# Density and lattice parameter a for a set of crystals of space group P6_3 that contain oxygen

For 7 crystals of space group P6_3 that contain oxygen, the density and lattice parameter a were calculated with PBEsol using GPAW 26.7.0. The results are given in the table. The mean atomic mass in the table is determined by the composition alone and is not an output of the calculations.

```
crystal,density (g/cm³),a (Å),mean atomic mass (u)
HfTiO4,2.959,6.13,48.4
TiSnO4,2.595,5.85,38.4
LuH3O3,6.683,6.16,32.3
SnSiO4,3.040,5.32,35.1
YH3O3,4.001,6.20,20.0
SiCO4,2.482,4.50,17.3
SiGeO4,2.734,5.08,27.5
```

The density tends to increase with the lattice parameter a: crystals whose lattice parameter a is larger mostly have a higher density. One deviation concerns HfTiO4 and SnSiO4: with 6.13 Å against 5.32 Å, HfTiO4 has the larger lattice parameter a, yet its density, 2.959 g/cm³, is lower than the 3.040 g/cm³ of SnSiO4.